Listed below are 7 crystals of space group P-4m2 that contain phosphorus together with their density and volume per atom, as obtained from calculations with MS2 in VASP 6.6.1. Mean atomic masses are also listed. They follow from the formula of each crystal rather than from the calculations.

| crystal | density (g/cm³) | volume per atom (Å³) | mean atomic mass (u) |
|---|---|---|---|
| In2SbP | 5.3 | 29.925 | 95.6 |
| Ga2SbP | 5.0 | 24.050 | 73.0 |
| GaInP2 | 4.5 | 22.746 | 61.6 |
| InBP2 | 4.4 | 17.678 | 46.9 |
| GaBP2 | 3.8 | 15.447 | 35.6 |
| AlInP2 | 3.7 | 22.857 | 50.9 |
| GaAlP2 | 3.2 | 20.291 | 39.7 |

As a rule, though not without exceptions, a higher mean atomic mass is accompanied by a higher density. The trend does not hold for all pairs. The mean atomic mass of AlInP2 is higher than that of InBP2 (50.9 u against 46.9 u), but its density is lower (3.7 g/cm³ against 4.4 g/cm³). Although the atoms of AlInP2 are heavier than those of InBP2, AlInP2 has the lower density. This follows entirely from the volume per atom, which is 22.857 Å³ for AlInP2 and 17.678 Å³ for InBP2. The highest density in the table belongs to In2SbP (5.3 g/cm³), whereas the lowest density is found for GaAlP2 (3.2 g/cm³).